### Table of formation energy, volume per atom and minimum direct gap for crystals of three elements

Using VASP and HSE06, we calculated the formation energy, volume per atom and minimum direct gap of 11 crystals of three elements, and the table that follows lists them for each crystal.

```
crystal            formation energy (eV/atom)  volume per atom (Å³)  minimum direct gap (eV)
GaInS2 (R3m)                          -0.4727                22.118                    1.814
ZnPb4Te5 (C2/m)                       -0.4029                32.670                    1.120
RbLiS (P4/nmm)                        -1.2790                23.611                    3.907
SiGeO4 (F-43m)                        -2.3110                18.624                    6.381
Cd2SeS (I-42d)                        -0.7478                27.209                    1.766
NaNbO3 (P4mm)                         -2.6329                12.339                    4.080
Sc6AsN5 (P31m)                        -1.7283                15.847                    2.764
MgHfN2 (I4_1/amd)                     -1.6272                11.024                    1.805
KNbO3 (R3m)                           -2.6529                12.942                    4.887
HfSiS4 (I4_1/amd)                     -1.1023                20.628                    2.920
CsZnP (P-6m2)                         -0.4529                28.649                    1.530
```

The volume per atom ranges from 11.024 Å³ for MgHfN2 up to 32.670 Å³ for ZnPb4Te5. Crystals with a higher formation energy tend to have a larger volume per atom as well. Not every pair follows the trend. Compare MgHfN2 and SiGeO4: the formation energy is -1.6272 eV/atom for MgHfN2 and -2.3110 eV/atom for SiGeO4, while the volume per atom is 11.024 Å³ and 18.624 Å³, so here the volume per atom is smaller for the crystal whose formation energy is higher. The 3 crystals that contain oxygen have a mean volume per atom of 14.635 Å³, while the others average 22.720 Å³.